Calculations with PW91 in GPAW provide the formation energy and maximum zone-centre phonon frequency without LO shift of the 10 crystals of three elements shown in the table below.

| crystal | structure | formation energy (eV/atom) | max. phonon at Γ, no LO shift (cm⁻¹) |
|---|---|---|---|
| NiPdSi | half-Heusler | -0.44 | 338.90 |
| BaMgS2 | R-3m | -1.68 | 257.36 |
| TiAlNi2 | Heusler | -0.63 | 310.18 |
| InAlN2 | P4/mmm | -0.19 | 610.04 |
| AlNi2W | Heusler | -0.16 | 293.20 |
| GaAlN2 | P4/mmm | -0.59 | 647.92 |
| Ga2AsP | R3m | -0.38 | 344.80 |
| Al2AsP | R3m | -0.60 | 409.35 |
| TiSiO4 | I-4 | -2.90 | 1057.83 |
| YAlN2 | P4/mmm | -1.06 | 597.80 |

The maximum zone-centre phonon frequency without LO shift ranges from 257.36 cm⁻¹ for BaMgS2 to 1057.83 cm⁻¹ for TiSiO4. Comparing the maximum zone-centre phonon frequency without LO shift with the formation energy across the table reveals no consistent pattern. Separating out the 3 crystals that contain nickel gives a mean maximum zone-centre phonon frequency without LO shift of 314.09 cm⁻¹ for this group and 560.73 cm⁻¹ for the others.